### Calculation record: elastic constant C13, density and maximum zone-centre phonon frequency without LO shift of crystals of space group P4/mmm

Listed below are 17 crystals of space group P4/mmm with their elastic constant C13, density and maximum zone-centre phonon frequency without LO shift, calculated in MACE at the MACE-MPA-0 level.

| crystal | C13 (GPa) | density (g/cm³) | max. phonon at Γ, no LO shift (cm⁻¹) |
|---|---|---|---|
| FeNiAu2 | 138.39 | 14.1 | 192.2 |
| KMg4As2P | 13.01 | 2.7 | 286.5 |
| KGdSn2O6 | 90.62 | 6.5 | 725.6 |
| Ce2AlBiO6 | 75.10 | 7.3 | 750.2 |
| BaCa2PbSe | 4.56 | 4.3 | 214.3 |
| BaSr2Nb3O9 | 89.13 | 5.9 | 560.3 |
| Zn4P2S | 39.25 | 4.6 | 253.3 |
| CoNi6Pd | 166.94 | 9.3 | 255.5 |
| LaTiTeO2 | 12.37 | 6.1 | 319.1 |
| LaTiSeO2 | 48.53 | 6.1 | 347.9 |
| Ge2TeSe | 9.41 | 5.9 | 100.7 |
| TiTaAl2 | 113.68 | 7.1 | 284.4 |
| Fe4Co4CN | 130.40 | 7.7 | 592.6 |
| Ti2FeSnC | 121.89 | 6.9 | 651.6 |
| TiNbPC | 76.27 | 5.9 | 390.7 |
| MgCu3O4 | 157.44 | 6.1 | 420.6 |
| PdGeO2 | 59.40 | 7.1 | 550.2 |

In the table, the elastic constant C13 of CoNi6Pd (166.94 GPa) is the highest, and that of BaCa2PbSe (4.56 GPa) the lowest. The elastic constant C13 and the density tend to rise together: where the elastic constant C13 is higher, the density is mostly higher as well. Compared with Ce2AlBiO6, MgCu3O4 has a higher elastic constant C13 (157.44 GPa against 75.10 GPa) but a density that is lower (6.1 g/cm³ against 7.3 g/cm³). This pair runs against the tendency. A mean elastic constant C13 of 20.83 GPa is found for the 3 crystals that contain selenium, compared with 91.71 GPa for the rest.